This table gives calculated values of the Fermi velocity, density of states near the Fermi level and formation energy for 13 crystals of four elements. The calculations used PBEsol as implemented in Quantum ESPRESSO. The mean atomic mass in the table is not a result of the calculations but follows directly from the chemical formula.

| crystal | structure | mean atomic mass (u) | mean Fermi velocity (×10⁵ m/s) | DOS within 0.2 eV of the Fermi level (states/eV per atom) | formation energy (eV/atom) |
|---|---|---|---|---|---|
| NiPtIrRu | Pmmm | 136.8 | 2.9 | 1.6 | 0.10 |
| AgAuPdSn | P3m1 | 132.5 | 7.7 | 0.4 | 0.08 |
| CuAgIrRu | P3m1 | 116.2 | 4.7 | 0.7 | 0.18 |
| ZnGaAgPt | F-43m | 109.5 | 10.2 | 0.3 | -0.16 |
| InAgTeS | R3m | 95.6 | 5.3 | 0.4 | -0.23 |
| CdFeTeSe | R3m | 93.7 | 1.4 | 1.1 | -0.02 |
| InSbAsP | Pmm2 | 85.6 | 7.3 | 0.3 | 0.00 |
| AlNiCuIr | P4mm | 85.4 | 3.2 | 0.7 | -0.18 |
| TaAlCoCu | Pmm2 | 82.6 | 3.4 | 0.6 | -0.05 |
| HfSiCN | P4/mmm | 58.1 | 8.5 | 0.3 | -0.34 |
| CrCoAsP | P3m1 | 54.2 | 2.8 | 0.7 | -0.37 |
| LiBTeS | Pmm2 | 44.4 | 9.9 | 0.2 | -0.34 |
| AlBPN | Pmm2 | 20.7 | 8.6 | 0.2 | -0.43 |

Of the crystals in the table, ZnGaAgPt has the highest Fermi velocity at 10.2 ×10⁵ m/s, and CdFeTeSe has the lowest, at 1.4 ×10⁵ m/s. Crystals with a higher density of states near the Fermi level tend to have a lower Fermi velocity. The trend does not hold everywhere. Compared with AlBPN, ZnGaAgPt has a higher density of states near the Fermi level (0.3 states/eV per atom against 0.2 states/eV per atom), but its Fermi velocity is higher (10.2 ×10⁵ m/s against 8.6 ×10⁵ m/s). The 3 crystals that contain iridium have a mean Fermi velocity of 3.6 ×10⁵ m/s, compared with 6.5 ×10⁵ m/s for the others.